## Table of interlayer binding energy and band gap, sheets that contain sulfur

Calculated values of interlayer binding energy and band gap for 6 sheets that contain sulfur follow. Method: r2SCAN+D3(BJ). Program: VASP 6.6.1.

| crystal | form | binding energy of the two layers (J/m²) | band gap (eV) |
|---|---|---|---|
| TaS2 | parallel, S over a hollow | 0.418 | 0.00 |
| BiSbTe2S | parallel, Te over Te | 0.319 | 0.69 |
| SnS2 | parallel, S over a deeper S | 0.267 | 1.92 |
| SnSeS | parallel, Se over Sn | 0.259 | 0.97 |
| HfSeS | parallel, Se over S | 0.211 | 1.07 |
| SnTeS | parallel, Te over S | 0.193 | 0.00 |

Across these crystals, the band gap does not follow the interlayer binding energy in any clear way.